**Volume per atom and longitudinal speed of sound of crystals that contain oxygen**

Below are the volume per atom and longitudinal speed of sound of 8 crystals that contain oxygen. None of these values is measured: each was calculated with PBE, using VASP.

| crystal | structure | volume per atom (Å³) | longitudinal speed of sound (km/s) |
|---|---|---|---|
| SnO2 | P3_221 | 18.3 | 2.32 |
| SnSiO4 | C222_1 | 17.4 | 3.31 |
| Sr2ScTaO6 | C2/m | 13.5 | 6.42 |
| PbAs2O6 | P-31m | 13.2 | 5.41 |
| ZnPdO2 | Pmna | 12.6 | 5.27 |
| Li2TaSbO6 | R-3 | 10.8 | 6.73 |
| Mg4SiGeO8 | C2/m | 10.3 | 8.35 |
| Mg3ZnO4 | R-3m | 9.7 | 8.09 |

At the top of the range for volume per atom is SnO2, with 18.3 Å³. At the bottom is Mg3ZnO4, with 9.7 Å³. The volume per atom and the longitudinal speed of sound broadly move in opposite directions. A crystal with a larger volume per atom will usually have a lower longitudinal speed of sound, though not always. The trend does not hold everywhere. Compare Sr2ScTaO6 and ZnPdO2, with a volume per atom of 13.5 Å³ and 12.6 Å³ respectively. Although Sr2ScTaO6 has the larger volume per atom, its longitudinal speed of sound of 6.42 km/s is higher than the 5.27 km/s found for ZnPdO2. Volumes calculated with PBE are generally slightly larger than measured values, which leads to densities that are slightly too low.